# Calculated density and volume per atom of crystals that contain chromium

This table holds calculated density and volume per atom for 11 crystals that contain chromium. The method is PBE, the program VASP 6.6.1. The mean atomic mass follows directly from each formula.

| crystal | structure | density (g/cm³) | mean atomic mass (u) | volume per atom (Å³) |
|---|---|---|---|---|
| LiCrSeS | R3m | 4.09 | 42.5 | 17.3 |
| CrMoO6 | Pmm2 | 3.31 | 30.5 | 15.3 |
| KCrF3 | C2/m | 3.24 | 29.6 | 15.2 |
| Ca2CrWO8 | I-4m2 | 4.12 | 37.0 | 14.9 |
| CrWO6 | P4mm | 4.96 | 41.5 | 13.9 |
| Cr6GaPb | Pm-3 | 9.09 | 73.6 | 13.5 |
| NbCrC | P3m1 | 7.23 | 52.3 | 12.0 |
| Cr3Fe | Fm-3m | 7.69 | 53.0 | 11.4 |
| Ta3NbCr2C6 | P3 | 9.96 | 67.7 | 11.3 |
| CrCo2WO8 | P2 | 6.93 | 40.1 | 9.6 |
| CrHO2 | Pnma | 4.24 | 21.3 | 8.3 |

The volume per atom ranges from 8.3 Å³ for CrHO2 to 17.3 Å³ for LiCrSeS. Crystals with a higher density mostly have a smaller volume per atom. Against this tendency, Cr6GaPb has a higher density than CrHO2 (9.09 g/cm³ against 4.24 g/cm³) and yet a larger volume per atom (13.5 Å³ against 8.3 Å³). Density equals mean atomic mass divided by volume per atom. For Cr6GaPb the volume per atom is larger than for CrHO2, but the mean atomic mass is larger still (73.6 u against 21.3 u), so Cr6GaPb is denser. Calculations of this kind do not show whether all these crystals can be made. Some exist only on paper.